We calculated electron affinity, band gap and ionisation energy for 7 single layers. The method was HSE06@PBE and the program was GPAW. The results are collected in the table below. These results rest on structures relaxed with PBE, which is another method than the one used here.

```
crystal,electron affinity (eV),band gap (eV),ionisation energy (eV)
Sb4Se5S,4.1,1.369,5.513
BP,4.0,1.374,5.359
Pb4S3O,2.9,1.545,4.454
GaP,3.7,2.107,5.811
Ga3TeSe2,3.6,2.429,6.021
ZrBrN,4.0,3.094,7.105
AlP,2.7,3.188,5.848
```

The highest ionisation energy in this set belongs to ZrBrN, and the lowest ionisation energy belongs to Pb4S3O. Their values are 7.105 eV and 4.454 eV. The ionisation energy and the band gap tend to move together. A crystal with a higher ionisation energy usually has a larger band gap as well.

Not every pair fits. Compare Sb4Se5S (ionisation energy 5.513 eV, band gap 1.369 eV) with Pb4S3O (ionisation energy 4.454 eV, band gap 1.545 eV). The ionisation energy is higher for Sb4Se5S, and yet the band gap is smaller. GaP has an ionisation energy of 5.811 eV and AlP one of 5.848 eV, so the two are nearly equal in this respect. Their band gap tells a different story: 2.107 eV for GaP, 3.188 eV for AlP.